**Formation energy, phonon-limited hole mobility at 300 K and phonon-limited electron mobility at 300 K across a set of crystals with the Heusler structure**

In VASP, with r2SCAN, the formation energy, phonon-limited hole mobility at 300 K and phonon-limited electron mobility at 300 K were calculated for 6 crystals with the Heusler structure, and the table reports the results. The mobility also draws on other calculations: HSE06 bands from VASP, and GGA electron–phonon couplings from Quantum ESPRESSO.

| crystal | formation energy (eV/atom) | hole mobility at 300 K (cm²/(V s)) | electron mobility at 300 K (cm²/(V s)) |
|---|---|---|---|
| Sr2AuP | −1.0389 | 317.96 | 378.6 |
| NaLi2Sb | −0.7127 | 117.66 | 184.7 |
| Ba2AuAs | −1.1462 | 110.43 | 408.0 |
| Ba2AuP | −1.0618 | 97.55 | 380.5 |
| NaLi2As | −0.7376 | 59.79 | 137.8 |
| NaLi2P | −0.6804 | 43.50 | 142.4 |

The formation energy ranges from −1.1462 eV/atom for Ba2AuAs to −0.6804 eV/atom for NaLi2P. In general, a higher formation energy goes with a lower phonon-limited electron mobility at 300 K in this table. The tendency does not hold for NaLi2Sb and NaLi2As. Of the two, NaLi2Sb has the higher formation energy (−0.7127 eV/atom against −0.7376 eV/atom), while its phonon-limited electron mobility at 300 K is higher: 184.7 cm²/(V s) against 137.8 cm²/(V s). On average, the formation energy is −0.7102 eV/atom for the 3 crystals that contain sodium and −1.0823 eV/atom for the rest. For NaLi2P −0.6804 eV/atom, NaLi2As −0.7376 eV/atom, NaLi2Sb −0.7127 eV/atom, which differ only in one element taken further down its group, the formation energy shows no steady trend.